### Mean nearest-neighbour distance, elastic constant C11 and transverse speed of sound results for crystals with the zinc-blende structure

For 13 crystals with the zinc-blende structure, the mean nearest-neighbour distance, elastic constant C11 and transverse speed of sound were calculated at the PBE+D3 level in CP2K. The results are tabulated below.

| crystal | mean nearest-neighbour distance (Å) | C11 (GPa) | transverse speed of sound (km/s) |
|---|---|---|---|
| LiBr | 2.5038 | 26.29 | 1.447 |
| CdS | 2.5445 | 71.66 | 1.877 |
| InAs | 2.6645 | 73.06 | 2.136 |
| InN | 2.1850 | 161.77 | 2.778 |
| GaAs | 2.4807 | 101.93 | 2.813 |
| AlAs | 2.4690 | 106.90 | 3.348 |
| BAs | 2.0765 | 267.70 | 4.968 |
| GaBi | 2.7758 | 59.39 | 1.740 |
| CdSe | 2.6556 | 60.47 | 1.588 |
| GaP | 2.3721 | 125.08 | 3.526 |
| CuBr | 2.4425 | 61.93 | 1.470 |
| CdTe | 2.8330 | 49.56 | 1.494 |
| InP | 2.5711 | 88.12 | 2.566 |

As a rule, where the elastic constant C11 was higher, the transverse speed of sound was higher too. Against the tendency, InN shows a higher elastic constant C11 than AlAs (161.77 GPa vs. 106.90 GPa), while its transverse speed of sound is lower (2.778 km/s vs. 3.348 km/s). Replacing one element by the next one down its group lowered the elastic constant C11 each time (CdS 71.66 GPa, CdSe 60.47 GPa, CdTe 49.56 GPa).